For 15 crystals of space group P-43m, the elastic constant C12 and band gap were calculated with PBEsol, using Quantum ESPRESSO, and are listed in the table.

```
crystal,C12 (GPa),band gap (eV)
Cs4TiSe4,7.0,2.2
Na3CaYTe4,23.4,2.2
Na3CaBiSe4,27.2,1.9
Hg3PbTe4,33.7,0.0
Al3InSb4,39.0,0.8
In3BSb4,41.1,0.0
ZnCd3Se4,48.2,0.6
Zn4TeSe3,49.4,1.0
Hg4SeS3,51.6,0.0
GaIn3P4,55.5,0.8
Zn3CdS4,63.9,1.7
Cu3PSe4,65.0,0.0
SiSn3C4,110.0,1.6
Zn3CdO4,125.6,0.2
ScB3N4,206.2,2.8
```

Of all entries, Cs4TiSe4 shows the lowest elastic constant C12, 7.0 GPa, while ScB3N4 shows the highest, 206.2 GPa. There is no clear connection between the band gap and the elastic constant C12 of these crystals.